Volume per atom and formation energy of crystals of space group Cm: calculated values

The volume per atom and formation energy of 9 crystals of space group Cm are given below. These values come from calculations with LDA in CP2K. Note on the mass column: it comes from the formula alone, not from the calculations. The volumes here come from LDA, which usually makes them slightly smaller than measured. The densities are then slightly too high.

| crystal | volume per atom (Å³) | formation energy (eV/atom) | mean atomic mass (u) |
|---|---|---|---|
| Ge2BiSbTe2Se3 | 27.2 | -0.129 | 107.6 |
| Bi2Sb2Te2SeS3 | 26.6 | -0.234 | 109.2 |
| AlGaInAs3 | 23.9 | -0.338 | 72.7 |
| BiSbS3 | 23.3 | -0.309 | 85.4 |
| AlGaIn2AsP3 | 22.8 | -0.337 | 61.8 |
| Al5GaSb2P4 | 22.4 | -0.405 | 47.7 |
| In2Ag2Si | 19.2 | 0.184 | 94.7 |
| ZrSiN2O | 13.8 | -2.045 | 32.7 |
| Al4CoNi3Si4 | 13.3 | -0.496 | 37.9 |

A tendency appears when we sort by the volume per atom. As the volume per atom becomes larger, the mean atomic mass mostly becomes higher. An example against the trend is AlGaInAs3 compared with In2Ag2Si. With 23.9 Å³ against 19.2 Å³, AlGaInAs3 has the larger volume per atom. Its mean atomic mass, however, is lower: 72.7 u against 94.7 u. The largest volume per atom in the table belongs to Ge2BiSbTe2Se3, at 27.2 Å³. The smallest belongs to Al4CoNi3Si4, at 13.3 Å³.